Films with (110) faces that contain ruthenium and their work function and surface energy

We worked through 16 films with (110) faces that contain ruthenium in Quantum ESPRESSO, computing the work function and surface energy of each with PBE, and the results went into the table below.

```
crystal	crystal structure	film	work function (eV)	surface energy (J/m²)
NiRuGe2(110)	P4/mmm	4.3 Å	4.8	0.80
CoRuSi2(110)	P4/mmm	8.2 Å	4.7	1.13
RuGe(110)	CsCl type	12.9 Å	4.8	1.29
Al2CuRu(110)	P4/mmm	6.5 Å	4.7	1.59
TaAlNiRu(110)	P4mm	10.7 Å	4.5	1.88
TaAlCoRu(110)	P4mm	8.8 Å	4.6	1.91
Al2NiRu(110)	P4/mmm	6.4 Å	4.8	1.92
NiCuIrRu(110)	Pmm2	6.5 Å	5.1	2.05
Al2RhRu(110)	P4/mmm	6.4 Å	4.7	2.12
TiTaCoRu(110)	P4mm	8.7 Å	4.4	2.13
FeRu2Si(110)	Heusler	8.3 Å	4.7	2.20
TiNbRu2(110)	P4/mmm	8.7 Å	4.4	2.26
TaNbRu2(110)	P4/mmm	4.3 Å	4.3	2.32
TiRu(110)	CsCl type	4.4 Å	4.4	2.36
NbAlRu2(110)	Heusler	6.6 Å	4.5	2.52
Ru(110)	fcc	8.1 Å	4.3	2.78
```

Of all the crystals, Ru(110) had the highest surface energy, 2.78 J/m², and NiRuGe2(110) had the lowest surface energy, 0.80 J/m². On the whole, work function and surface energy pulled in opposite directions here. Where the work function was larger, the surface energy was mostly lower. One exception was NiCuIrRu(110) against CoRuSi2(110). NiCuIrRu(110) had the larger work function (5.1 eV against 4.7 eV), yet its surface energy was higher, 2.05 J/m² against 1.13 J/m². We grouped together the 3 crystals that contain niobium. Their surface energy averaged 2.37 J/m², while the other crystals averaged 1.86 J/m².